**Band gaps calculated for crystals of space group Pm**

We report here the band gaps of 6 crystals of space group Pm, as calculated at the PW91 level in GPAW 26.7.0. The crystal structures used in these calculations had previously been relaxed with rev-vdW-DF2. The mean atomic mass is not a calculated quantity but follows directly from the chemical formula.

| crystal | mean atomic mass (u) | band gap (eV) |
|---|---|---|
| Pb4TeSe2S | 143.3 | 0.48 |
| Sn4TeSe2S | 99.1 | 0.51 |
| Ge3SnTeSe3 | 87.6 | 0.52 |
| WMo3Te6S2 | 108.5 | 0.68 |
| Ge2Sn2Se3S | 81.5 | 0.71 |
| WMo3Te2S6 | 76.6 | 0.79 |

WMo3Te2S6 shows the largest band gap (0.79 eV) and Pb4TeSe2S the smallest (0.48 eV). Broadly speaking, the band gap and the mean atomic mass move in opposite directions: where the former is larger, the latter is usually lower. WMo3Te6S2 and Sn4TeSe2S depart from this pattern: with 0.68 eV against 0.51 eV, WMo3Te6S2 has the larger band gap, yet its mean atomic mass of 108.5 u is higher than the 99.1 u found for Sn4TeSe2S.